Maximum atomic spin moment, work function and density of states near the Fermi level of films with (110) faces

The following table covers 7 films with (110) faces. Their maximum atomic spin moment, work function and density of states near the Fermi level are not measured values but results of AM05 calculations that I carried out with SIESTA. Before these calculations, I relaxed the crystal structures with PBE.

<table>
<tr><th>crystal</th><th>crystal structure</th><th>film</th><th>max. spin moment of an atom (μB)</th><th>work function (eV)</th><th>DOS within 0.2 eV of the Fermi level (states/eV per atom)</th></tr>
<tr><td>Fe5Ni4Pt(110)</td><td>Pmmm</td><td>8.4 Å</td><td>2.97</td><td>4.792</td><td>0.9</td></tr>
<tr><td>FeNi2(110)</td><td>I4/mmm</td><td>5.3 Å</td><td>3.00</td><td>4.449</td><td>1.2</td></tr>
<tr><td>Fe2NiRu(110)</td><td>P4/mmm</td><td>8.4 Å</td><td>2.98</td><td>4.556</td><td>1.5</td></tr>
<tr><td>FePd(110)</td><td>P4/mmm</td><td>3.8 Å</td><td>3.12</td><td>4.434</td><td>1.1</td></tr>
<tr><td>Mn3Zn2Al(110)</td><td>P4/mmm</td><td>3.9 Å</td><td>3.94</td><td>3.895</td><td>0.9</td></tr>
<tr><td>MnGa(110)</td><td>P4/mmm</td><td>3.8 Å</td><td>3.46</td><td>4.186</td><td>1.1</td></tr>
<tr><td>Fe2CoNi(110)</td><td>P4/mmm</td><td>8.2 Å</td><td>2.92</td><td>4.452</td><td>0.8</td></tr>
</table>

Mn3Zn2Al(110) has the largest maximum atomic spin moment in the table, at 3.94 μB, while Fe2CoNi(110) has the smallest, at 2.92 μB. Where one crystal has a larger work function than another, its maximum atomic spin moment is in most cases smaller. Compared with Fe2CoNi(110), Fe5Ni4Pt(110) has a larger work function, 4.792 eV against 4.452 eV. Its maximum atomic spin moment, however, is larger: 2.97 μB for Fe5Ni4Pt(110) and 2.92 μB for Fe2CoNi(110). Crystals that contain nickel, of which there are 4, average 2.97 μB in maximum atomic spin moment, while the others average 3.51 μB.